### Calculated values of distance to the site's neighbours and density of states near the Fermi level: tungsten-doped crystals

The table lists the distance to the site's neighbours and density of states near the Fermi level of 8 tungsten-doped crystals, calculated with PBEsol in the unnamed plane-wave code.

```
crystal   crystal structure                     defect  mean distance to neighbours (Å)  DOS within 0.4 eV of the Fermi level (states/eV per atom)
HfNi2Si2             I4/mmm  W-doped, cell of 45 atoms                           2.9243                                                      0.533
Ti                   P6/mmm  W-doped, cell of 48 atoms                           2.8246                                                      1.181
Re                      hcp  W-doped, cell of 36 atoms                           2.7625                                                      0.842
Ru7Mo                  Cmm2  W-doped, cell of 32 atoms                           2.6832                                                      0.806
TiTaSi4                Amm2  W-doped, cell of 30 atoms                           2.6444                                                      0.424
Zr2Hf3N5               R-3m  W-doped, cell of 30 atoms                           2.2439                                                      0.318
TiCrN2                 R-3m  W-doped, cell of 28 atoms                           2.1215                                                      0.428
Nb4O5              P4_2/nmc  W-doped, cell of 36 atoms                           2.0999                                                      0.285
```

W-doped Ti has the highest density of states near the Fermi level in the table, at 1.181 states/eV per atom, while W-doped Nb4O5 has the lowest, at 0.285 states/eV per atom. Where the distance to the site's neighbours is larger, the density of states near the Fermi level is usually higher too, although the relation is not strict. W-doped HfNi2Si2 does not follow this pattern: its distance to the site's neighbours is larger than that of W-doped Re (2.9243 Å against 2.7625 Å), yet its density of states near the Fermi level is lower (0.533 states/eV per atom against 0.842 states/eV per atom).